The table below lists the band gap, ionisation energy and electron affinity of 7 films with (010) faces. All values were calculated with PW91 using SIESTA. The structures used here had previously been relaxed with PBEsol.

| crystal | crystal structure | film | band gap (eV) | ionisation energy (eV) | electron affinity (eV) |
|---|---|---|---|---|---|
| Sc2TiSiO7(010) | Cm | 13.0 Å | 3.8 | 6.08 | 2.25 |
| Ba2LaTaO6(010) | C2/m | 12.1 Å | 2.8 | 4.70 | 1.94 |
| Ta2O5(010) | Cmmm | 6.5 Å | 1.8 | 5.37 | 3.55 |
| Al2GaIn2As5(010) | Cm | 4.1 Å | 1.8 | 5.30 | 3.53 |
| AlGaS3(010) | C2/m | 3.6 Å | 1.5 | 5.52 | 3.98 |
| GaInN2(010) | Pmc2_1 | 17.5 Å | 0.6 | 5.01 | 4.44 |
| MgZnO2(010) | C2/m | 4.5 Å | 0.2 | 4.05 | 3.85 |

The electron affinity tends to be smaller where the band gap is larger. An exception is provided by Sc2TiSiO7(010) and Ba2LaTaO6(010). The band gap is larger for Sc2TiSiO7(010), at 3.8 eV compared with 2.8 eV, yet the electron affinity of Sc2TiSiO7(010) is larger, at 2.25 eV compared with 1.94 eV. A mean electron affinity of 2.90 eV is obtained for the 4 crystals that contain oxygen, as compared with 3.98 eV for the others.